### Calculated formation energy and mean nearest-neighbour distance of crystals that contain titanium

We calculated the formation energy and mean nearest-neighbour distance of 9 crystals that contain titanium with PBEsol as implemented in GPAW, and the table that follows reports the values obtained.

| crystal | structure | formation energy (eV/atom) | mean nearest-neighbour distance (Å) |
|---|---|---|---|
| TiAlAgPd | F-43m | -0.338 | 2.710 |
| TiNbAl2 | Amm2 | -0.355 | 2.798 |
| Ti6SiGe2 | P-62m | -0.713 | 2.579 |
| Hf3Ti3Al2C4 | P-3m1 | -0.801 | 2.290 |
| Ti3MoN2 | Imm2 | -1.196 | 2.014 |
| Zr3TiS8 | I-42m | -1.353 | 2.430 |
| HfTi7S8 | P-6m2 | -1.643 | 2.456 |
| BaMgHfTiO6 | F-43m | -2.924 | 2.137 |
| Ba3ZrTi2O9 | Cmmm | -3.242 | 2.152 |

Within the table, TiNbAl2 has the largest mean nearest-neighbour distance, at 2.798 Å, while Ti3MoN2 has the smallest, at 2.014 Å. Crystals with a larger mean nearest-neighbour distance tend to have a higher formation energy as well, although the trend is not strict. An exception to the trend appears when HfTi7S8 is compared with Hf3Ti3Al2C4. The mean nearest-neighbour distance of HfTi7S8, 2.456 Å, is larger than that of Hf3Ti3Al2C4, 2.290 Å, and still its formation energy is lower, -1.643 eV/atom against -0.801 eV/atom.